We list 8 crystals of three elements in the table below. Each row shows the volume per atom, formation energy, elastic constant C11 and refractive index of one crystal. These values were computed with r2SCAN in the unnamed code.

| crystal | structure | volume per atom (Å³) | formation energy (eV/atom) | C11 (GPa) | long-wavelength refractive index |
|---|---|---|---|---|---|
| Al5AsN4 | I-4 | 12.2 | -1.19 | 269 | 2.36 |
| ThNa2F6 | P-62m | 13.0 | -3.84 | 79 | 1.51 |
| GaAlP2 | P3m1 | 20.4 | -0.63 | 167 | 2.88 |
| Ga3As2P | I-4m2 | 21.9 | -0.47 | 154 | 3.27 |
| Al3As2P | I-4m2 | 22.1 | -0.67 | 153 | 2.81 |
| InPS4 | I-4 | 25.0 | -0.52 | 38 | 2.26 |
| K2Na3Cl5 | I4/mmm | 26.1 | -2.12 | 37 | 1.53 |
| MgGa2Te4 | I-4 | 32.7 | -0.60 | 43 | 2.75 |

Among these crystals, the elastic constant C11 is highest for Al5AsN4 (269 GPa). It is lowest for K2Na3Cl5 (37 GPa). Where the elastic constant C11 is higher, the volume per atom is usually smaller. Ga3As2P and ThNa2F6 go against this tendency. The elastic constant C11 of Ga3As2P is higher, at 154 GPa against 79 GPa. Yet its volume per atom is larger, at 21.9 Å³ against 13.0 Å³. Consider the 3 crystals that contain aluminium. Their elastic constant C11 has a mean of 196 GPa. The other crystals have a mean elastic constant C11 of 70 GPa.